Sheets that contain platinum: density of states near the Fermi level and work function

This memo covers 8 sheets that contain platinum. For each, density of states near the Fermi level and work function were calculated with PBE, using VASP.

| crystal | DOS within 0.2 eV of the Fermi level (states/eV per atom) | work function (eV) |
|---|---|---|
| Zr2HfPtTe8 | 0.3 | 4.718 |
| Zr2PtSnTe8 | 0.4 | 4.885 |
| Pt3Ge5Se5S3 | 0.4 | 4.193 |
| VPt2S6 | 0.4 | 5.720 |
| VPt2Te6 | 0.5 | 4.771 |
| VPt2Se6 | 0.6 | 5.276 |
| PtWTe4 | 0.8 | 4.168 |
| PtMoS4 | 0.8 | 5.216 |

The density of states near the Fermi level does not follow the work function in any clear way in this set. With 4.193 eV and 4.168 eV, Pt3Ge5Se5S3 and PtWTe4 match in work function. In density of states near the Fermi level they differ, at 0.4 states/eV per atom and 0.8 states/eV per atom.